For 14 point defects in crystals that contain gallium, distance to the site's neighbours and maximum gap near the Fermi level were calculated with PBEsol, using VASP. The table gives the results.

| crystal | crystal structure | defect | mean distance to neighbours (Å) | max. gap near the Fermi level (eV) |
|---|---|---|---|---|
| GaAlAs2 | P3m1 | Sn-doped, −0.8% biaxial strain in the (0001) plane, cell of 36 atoms | 2.609 | 0.682 |
| Zn2GaCuS4 | I-42m | 6.25% Br | 2.595 | 1.030 |
| Ga3As2P | P3m1 | Sn-doped, cell of 24 atoms | 2.571 | 0.201 |
| GaInP2 | P3m1 | Cd-doped, cell of 36 atoms | 2.532 | 0.691 |
| Al2Ga2SbAs3 | P-4m2 | Si-doped, cell of 32 atoms | 2.450 | 0.609 |
| Al2Ga2InAs5 | R3m | Zn-doped, cell of 30 atoms | 2.440 | 0.536 |
| AlGa2As3 | P3m1 | Ge-doped, cell of 24 atoms | 2.440 | 0.500 |
| Ga2AsP | P3m1 | Si-doped, cell of 32 atoms | 2.371 | 0.729 |
| AlGa2AsP2 | P3m1 | Si-doped, cell of 24 atoms | 2.355 | 1.117 |
| Ga3AlN4 | P3m1 | P-doped, cell of 32 atoms | 2.181 | 1.156 |
| Mg3GaInO6 | R3m | N-doped, cell of 33 atoms | 2.033 | 1.795 |
| Al5Ga3N8 | P3m1 | 12.5% C | 2.006 | 1.352 |
| YZnGaO4 | R3m | Al-doped, cell of 28 atoms | 1.848 | 2.131 |
| AlGaO3 | R-3 | 25% Si | 1.832 | 3.507 |

Sn-doped GaAlAs2 has the largest distance to the site's neighbours in the table, 2.609 Å. AlGaO3 with 25% Si has the smallest, 1.832 Å. Crystals with a larger maximum gap near the Fermi level mostly have a smaller distance to the site's neighbours. The tendency does not always hold. For Zn2GaCuS4 with 6.25% Br, the maximum gap near the Fermi level is larger than for Zn-doped Al2Ga2InAs5 (1.030 eV against 0.536 eV), and still its distance to the site's neighbours is larger (2.595 Å against 2.440 Å). Of the crystals listed, 3 contain oxygen. For them the distance to the site's neighbours averages 1.904 Å. The remaining crystals average 2.414 Å.